### Calculated band gap, mean nearest-neighbour distance, density and effective electron mass of crystals of space group P1

Table 1 lists the band gap, mean nearest-neighbour distance, density and effective electron mass of 9 crystals of space group P1. I calculated all values with PBE in the unnamed plane-wave code.

```
crystal,band gap (eV),mean nearest-neighbour distance (Å),density (g/cm³),electron mass (mₑ)
Al2In4As5P,0.348,2.51,4.7,0.03
SiGe4SnN8,1.354,1.83,5.5,0.20
AlInSiGeO7,2.805,1.75,4.7,0.35
YAl6GaO12,3.735,1.82,4.0,0.37
LuYAl6O12,3.887,1.84,4.6,0.38
Al2Ga2SiGeO10,3.328,1.76,3.9,0.38
YScSiGeO7,4.520,1.78,4.0,0.54
SiGe2SnO8,2.972,1.73,3.5,0.55
Si3SnSe7S,1.818,2.29,3.8,1.39
```

Of the crystals in the table, Si3SnSe7S has the largest effective electron mass, 1.39 mₑ, and Al2In4As5P has the smallest, 0.03 mₑ. Crystals with a higher density tend to have a smaller effective electron mass, although the trend is not strict. An exception is LuYAl6O12: its density of 4.6 g/cm³ is higher than that of YAl6GaO12 (4.0 g/cm³), but its effective electron mass is larger, 0.38 mₑ compared with 0.37 mₑ.